**Crystals that contain oxygen: formation energy, mean nearest-neighbour distance, density and band gap**

Ran 10 crystals that contain oxygen in the unnamed plane-wave code with LDA. The table lists the resulting formation energy, mean nearest-neighbour distance, density and band gap.

```
crystal	formation energy (eV/atom)	mean nearest-neighbour distance (Å)	density (g/cm³)	band gap (eV)
MoSO6 (P42_12)	-1.399	1.675	3.76	0.5
MoTeO6 (P4/mbm)	-1.620	1.885	5.26	0.4
MgSnO2 (Pmm2)	-2.003	2.021	4.53	1.3
LuTi2BiO6 (P4/mmm)	-2.803	2.057	8.39	0.0
MgNbAl2O6 (R32)	-2.966	1.882	4.88	0.0
SiO2 (P6_422)	-3.109	1.603	2.46	5.5
TiAlO3 (R3c)	-3.208	1.880	4.44	0.0
BaHf2PbO6 (I4mm)	-3.255	2.159	9.52	3.4
ZrHfSi2O8 (I-4m2)	-3.540	1.699	5.94	4.9
ZrHfO4 (I4_1/a)	-3.818	2.054	8.62	4.2
```

Sorting by mean nearest-neighbour distance roughly sorts by density too. A larger mean nearest-neighbour distance mostly goes with a higher density. One case that does not fit: MgSnO2 against ZrHfSi2O8. The mean nearest-neighbour distance of MgSnO2 is larger (2.021 Å against 1.699 Å). Its density is lower (4.53 g/cm³ against 5.94 g/cm³). Mean nearest-neighbour distance runs from 1.603 Å for SiO2 up to 2.159 Å for BaHf2PbO6.